The following table gives ionisation energy, band gap and electron affinity for 8 films that contain potassium. The values were obtained from PBE calculations performed with GPAW. All calculations start from geometries previously relaxed with PBEsol.

```
crystal        crystal structure    film  ionisation energy (eV)  band gap (eV)  electron affinity (eV)
KNaF2(11-20)                R-3m   8.7 Å                   5.803           4.76                    1.05
K2MgH2F2(001)             I4/mmm   6.6 Å                   4.208           3.39                    0.82
KCl(001)               rock salt   9.4 Å                   6.146           4.93                    1.22
K3Sb(0001)              P6_3/mmc  21.4 Å                   2.363           0.49                    1.87
KMgAs(11-20)              P6_3mc   6.7 Å                   3.692           0.72                    2.98
KNaSe(110)          half-Heusler  12.9 Å                   3.960           1.86                    2.10
RbKCl2(11-20)               R-3m   6.8 Å                   5.415           3.90                    1.52
K2SiF6(110)                Fm-3m  11.5 Å                   8.104           6.64                    1.46
```

Among the crystals listed, K2SiF6(110) has the largest band gap (6.64 eV) and K3Sb(0001) the smallest (0.49 eV). There is no exception: the sequence of crystals by ionisation energy matches the sequence by band gap. The 3 crystals that contain fluorine have a mean band gap of 4.93 eV, compared with 2.38 eV for the rest.